**Formation energy and minimum direct gap across a set of crystals of space group Cc that contain phosphorus**

The values in this table were calculated, not taken from elsewhere: formation energy and minimum direct gap for 7 crystals of space group Cc that contain phosphorus, from PBEsol runs in Quantum ESPRESSO. I took the mean atomic mass directly from the formula, as it did not come out of the calculations.

```
crystal     mean atomic mass (u)  formation energy (eV/atom)  minimum direct gap (eV)
In3AsP2                     80.2                       -0.20                      0.2
SrLa2P2Cl2                  71.2                       -1.80                      1.1
Ga3As2P                     65.0                       -0.34                      0.9
Ga3AsP2                     57.7                       -0.37                      1.3
ZnSiAsP                     49.8                       -0.24                      1.0
Al3AsP2                     36.3                       -0.53                      1.6
Si5GeP8                     32.9                        0.01                      0.5
```

Of all the crystals in the table, Al3AsP2 came out with the largest minimum direct gap, 1.6 eV, while In3AsP2 came out with the smallest minimum direct gap, 0.2 eV. Crystals with a higher formation energy mostly had a smaller minimum direct gap. Ga3AsP2 and SrLa2P2Cl2 did not fit this. The formation energy of Ga3AsP2 was higher (-0.37 eV/atom against -1.80 eV/atom), but its minimum direct gap was larger, 1.3 eV against 1.1 eV. Down one group, the minimum direct gap decreased at each step, as the series Al3AsP2 1.6 eV, Ga3AsP2 1.3 eV, In3AsP2 0.2 eV showed.